Volume per atom and density of crystals of space group Pmm2

Here are 12 crystals of space group Pmm2. The volume per atom and density in each row come from vdW-DF-C09 calculations run in SIESTA 5.4.2.

<table>
<tr><th>crystal</th><th>volume per atom (Å³)</th><th>density (g/cm³)</th></tr>
<tr><td>ZrAg5Sn2</td><td>19.047</td><td>9.5</td></tr>
<tr><td>GaIn3Bi3Sb</td><td>28.715</td><td>8.4</td></tr>
<tr><td>NbMo3S8</td><td>17.532</td><td>5.0</td></tr>
<tr><td>GaInSbAs</td><td>28.995</td><td>5.5</td></tr>
<tr><td>TiAlNi6</td><td>11.217</td><td>7.9</td></tr>
<tr><td>ReMo3S8</td><td>17.164</td><td>5.9</td></tr>
<tr><td>Sn2SeS</td><td>26.032</td><td>5.6</td></tr>
<tr><td>Nb3AlRhMo3</td><td>15.939</td><td>9.1</td></tr>
<tr><td>Sr2ZrTiO6</td><td>13.088</td><td>5.2</td></tr>
<tr><td>TiAlAg6</td><td>16.429</td><td>9.1</td></tr>
<tr><td>TiAlRu6</td><td>13.771</td><td>10.3</td></tr>
<tr><td>ZrTi2Pb3O9</td><td>13.199</td><td>8.0</td></tr>
</table>

The density ranges from 5.0 g/cm³ for NbMo3S8 up to 10.3 g/cm³ for TiAlRu6. Knowing the volume per atom of a crystal in this table tells us little about its density. Density follows directly from two numbers: the mean atomic mass and the volume per atom. Dividing the first (in u) by the second (in Å³) and multiplying by 1.6605 yields g/cm³. A calculation of this kind does not settle whether each crystal can be made. Several may exist only on paper.